### Calculated mean nearest-neighbour distance, ionisation energy and minimum direct gap of films that contain potassium

Below are 8 films that contain potassium with their mean nearest-neighbour distance, ionisation energy and minimum direct gap. The values come from PBEsol calculations in GPAW 26.7.0.

\begin{tabular}{lrrrrr}
\hline
crystal & crystal structure & film & mean nearest-neighbour distance (Å) & ionisation energy (eV) & minimum direct gap (eV) \\
\hline
K4ZnAsP(11-20) & R3m & 5.6 Å & 2.7418 & 2.112 & 0.60 \\
KNaTe(001) & Pnma & 9.2 Å & 3.1353 & 3.490 & 1.85 \\
K4TeSe(11-20) & R-3m & 5.6 Å & 3.2135 & 3.611 & 1.94 \\
K2Be2AsP(11-20) & P-6m2 & 5.7 Å & 2.4185 & 3.971 & 1.62 \\
CsKCl2(110) & – & 9 Å, Cs at the surface & 3.0971 & 4.861 & 4.00 \\
KInS2(110) & I-42d & 7.6 Å & 2.5588 & 5.043 & 2.13 \\
KCl(001) & rock salt & 15.6 Å & 3.1012 & 6.252 & 5.05 \\
KBrO4(001) & I4\_1/a & 13.0 Å & 1.8470 & 7.605 & 3.11 \\
\hline
\end{tabular}

There is a general tendency for the minimum direct gap to increase with the ionisation energy. The tendency does not hold for K2Be2AsP(11-20) and KNaTe(001). Although K2Be2AsP(11-20) has the higher ionisation energy of the two (3.971 eV, 3.490 eV), its minimum direct gap of 1.62 eV is smaller than the 1.85 eV of KNaTe(001).